## A look at crystals that contain ruthenium through their volume per atom and formation energy

For 7 crystals that contain ruthenium, we calculated the volume per atom and formation energy with r2SCAN+SOC, using the unnamed plane-wave code. The results are collected in the table that follows.

| crystal | structure | volume per atom (Å³) | formation energy (eV/atom) |
|---|---|---|---|
| RuB2 | P6_3/mmc | 8.87 | -0.29 |
| Ti3Al2RuN2 | P3m1 | 13.08 | -0.92 |
| TaRu3 | Cu3Au type | 14.51 | -0.20 |
| IrRuWMo | Pmmm | 14.73 | -0.13 |
| Ti3Ru2W | P4/mmm | 14.90 | -0.54 |
| In3Ru2Pb | Fmmm | 21.56 | 0.00 |
| In3Ru2Pb | Pmna | 21.60 | 0.01 |

The highest formation energy belongs to In3Ru2Pb (Pmna) (0.01 eV/atom), while Ti3Al2RuN2 has the lowest (-0.92 eV/atom). As a rule of thumb, the volume per atom follows the formation energy here. A crystal whose formation energy is higher mostly has a volume per atom that is larger. One exception is TaRu3. Its formation energy of -0.20 eV/atom is higher than the -0.54 eV/atom of Ti3Ru2W, but its volume per atom, at 14.51 Å³, is smaller than that of Ti3Ru2W, at 14.90 Å³.